The work function, surface energy and density of states near the Fermi level shown for the following 7 films with (010) faces were obtained by calculation, with PBEsol as the method and VASP 6.6.1 as the code.

```
crystal,crystal structure,film,work function (eV),surface energy (J/m²),DOS within 0.2 eV of the Fermi level (states/eV per atom)
CoNi3Si2(010),P2_1/m,3.7 Å,4.8,2.4,1.119
TiAl4Ni(010),Amm2,5.9 Å,4.3,1.7,0.683
TiAl2CoNi2(010),Amm2,8.3 Å,4.7,1.9,0.582
Hf2Al3Cu(010),Cm,8.6 Å,4.4,1.9,0.538
Pd2SiGe(010),P2_1/m,5.2 Å,4.6,1.4,0.424
MgAl4(010),P-1,18.8 Å,4.1,1.0,0.406
Al3Cu2Ir(010),Cmmm,6.3 Å,4.8,1.4,0.366
```

In most cases, a crystal whose surface energy is higher also has a higher density of states near the Fermi level. One exception is Hf2Al3Cu(010). Its surface energy of 1.9 J/m² is higher than the 1.7 J/m² of TiAl4Ni(010), but its density of states near the Fermi level, 0.538 states/eV per atom, is lower than that of TiAl4Ni(010), 0.683 states/eV per atom.